Net spin moment per atom and degree of spin polarisation near the Fermi level across crystals of two elements

Here 10 crystals of two elements appear with their net spin moment per atom and degree of spin polarisation near the Fermi level, each computed with rSCAN using VASP. The structures come from a prior relaxation with PBEsol.

<table>
<tr><th>crystal</th><th>net moment per atom (μB)</th><th>degree of spin polarisation (%)</th></tr>
<tr><td>CoRh (WC type)</td><td>1.36</td><td>49</td></tr>
<tr><td>Mn5Cu3 (I4/mmm)</td><td>2.21</td><td>34</td></tr>
<tr><td>MoO2 (rutile)</td><td>0.67</td><td>100</td></tr>
<tr><td>AlFe (P2_13)</td><td>1.04</td><td>62</td></tr>
<tr><td>TmAl2 (cubic Laves)</td><td>0.51</td><td>79</td></tr>
<tr><td>CoPt (Pmma)</td><td>1.25</td><td>65</td></tr>
<tr><td>Mn3Fe5 (Im-3m)</td><td>1.84</td><td>46</td></tr>
<tr><td>GdPt5 (P6/mmm)</td><td>1.17</td><td>3</td></tr>
<tr><td>Co2Rh (C2/m)</td><td>1.56</td><td>61</td></tr>
<tr><td>Mn3Ni5 (Im-3m)</td><td>1.82</td><td>61</td></tr>
</table>

In most pairs of crystals, the one with the larger net spin moment per atom has the lower degree of spin polarisation near the Fermi level. Mn3Ni5 and GdPt5 go against this tendency: Mn3Ni5 has the larger net spin moment per atom (1.82 μB against 1.17 μB), yet its degree of spin polarisation near the Fermi level is higher (61 % against 3 %). The 3 crystals that contain manganese have a mean net spin moment per atom of 1.96 μB, the others one of 1.08 μB. The net spin moment per atom peaks at 2.21 μB for Mn5Cu3 and bottoms out at 0.51 μB for TmAl2.